**Crystals that contain niobium: Poisson's ratio and transverse speed of sound**

The table lists the Poisson's ratio and transverse speed of sound of 10 crystals that contain niobium, calculated with MACE-MPA-0 in MACE.

```
crystal             Poisson's ratio  transverse speed of sound (km/s)
HfNb2VN4 (Pmm2)              0.2751                             3.788
Ta3Nb5N8 (P-6m2)             0.3116                             4.047
Ba2NbPbO6 (P4/mmm)           0.2978                             2.787
Li2TaNbS6 (R3)               0.2576                             2.208
Nb2AsP (Pmn2_1)              0.2786                             3.706
Ta2Nb3VN6 (P3)               0.3571                             2.919
KLaNb2O6 (P4/mmm)            0.3349                             3.397
TaNbSi (Ima2)                0.3090                             3.222
Nb2Co2SiGe (P-4m2)           0.3179                             3.362
Y2TaNbO8 (C2)                0.3067                             3.160
```

In this table the transverse speed of sound and the Poisson's ratio show no clear relation. The 3 crystals that contain nitrogen have a mean transverse speed of sound of 3.585 km/s, the others a mean of 3.120 km/s.